The table below gives Poisson's ratio, longitudinal speed of sound, bulk modulus and transverse speed of sound for 12 elemental crystals. All values were obtained from PW91 calculations carried out in VASP 6.6.1.

| crystal | structure | Poisson's ratio | longitudinal speed of sound (km/s) | bulk modulus (GPa) | transverse speed of sound (km/s) |
|---|---|---|---|---|---|
| Ba | bcc | 0.23 | 2.1 | 9.0 | 1.3 |
| Pt | fcc | 0.40 | 3.9 | 246.2 | 1.6 |
| Ta | bcc | 0.36 | 4.1 | 196.9 | 1.9 |
| Cu | fcc | 0.34 | 4.8 | 138.6 | 2.4 |
| Ge | diamond | 0.21 | 4.8 | 59.4 | 2.9 |
| Ir | fcc | 0.24 | 5.4 | 345.0 | 3.1 |
| Al | fcc | 0.33 | 6.5 | 74.9 | 3.3 |
| Mo | bcc | 0.31 | 6.4 | 259.8 | 3.4 |
| Rh | fcc | 0.26 | 6.1 | 255.8 | 3.5 |
| Ru | fcc | 0.25 | 6.8 | 306.6 | 3.9 |
| Si | I4/mmm | 0.26 | 8.2 | 81.4 | 4.7 |
| Si | P6_3/mmc | 0.22 | 8.7 | 89.0 | 5.2 |

Among these crystals, Ir has the highest bulk modulus, 345.0 GPa, and Ba the lowest, 9.0 GPa. No systematic connection between the Poisson's ratio and the bulk modulus is apparent in these results.